**On the band gap, ionisation energy and electron affinity of sheets that contain selenium**

In the table that follows, 9 sheets that contain selenium are listed together with their band gap, ionisation energy and electron affinity, as calculated with LDA in Quantum ESPRESSO 7.5. The structures used here had previously been relaxed with r2SCAN.

| crystal | band gap (eV) | ionisation energy (eV) | electron affinity (eV) |
|---|---|---|---|
| In2SeS | 1.459 | 6.31 | 4.85 |
| InSe | 1.344 | 6.15 | 4.80 |
| GeSn2Se6 | 0.307 | 6.07 | 5.76 |
| Hf2Se3S | 0.699 | 5.94 | 5.24 |
| MoSeS | 1.499 | 5.88 | 4.38 |
| Al4GaInTe3Se3 | 1.775 | 5.74 | 3.97 |
| PtSnSe4 | 0.739 | 5.67 | 4.93 |
| Sb2AsPSe8 | 0.528 | 5.52 | 4.99 |
| Mo2TeSe2S | 1.365 | 5.48 | 4.12 |

In general, a larger band gap is accompanied by a smaller electron affinity, although the relation is not strict. Comparison of In2SeS with InSe shows a departure from this pattern. The band gap of In2SeS is larger (1.459 eV compared with 1.344 eV), whereas its electron affinity is larger (4.85 eV compared with 4.80 eV).